Surface energy and mean nearest-neighbour distance across films that contain oxygen

The table lists surface energy and mean nearest-neighbour distance for 10 films that contain oxygen. All values were calculated with MACE-MPA-0 in MACE 0.3.16.

```
crystal           crystal structure    film  surface energy (J/m²)  mean nearest-neighbour distance (Å)
GeO2(001)                      Pa-3   7.1 Å                   1.16                                1.835
La2SO6(001)                    C2/c  15.9 Å                   0.89                                1.873
HfAl2CdO6(11-20)              P-3m1   6.8 Å                   0.66                                1.878
TiTaO4(110)                  I4_1md   7.1 Å                   0.76                                1.914
IrO2(100)                    rutile  11.4 Å                   1.75                                1.972
In2O3(0001)                    R-3c   7.4 Å                   1.07                                2.092
LuYO3(11-20)                   P3m1   5.4 Å                   1.46                                2.133
Ba2YNbO6(110)                 Fm-3m   8.9 Å                   1.24                                2.184
Bi2SeO2(101)                 I4/mmm   7.5 Å                   0.35                                2.349
CaO(001)                  rock salt  14.5 Å                   0.68                                2.380
```

In this table the surface energy neither rises nor falls with the mean nearest-neighbour distance in any clear way. The mean nearest-neighbour distance of CaO(001) is the largest here, at 2.380 Å. That of GeO2(001) is the smallest, at 1.835 Å.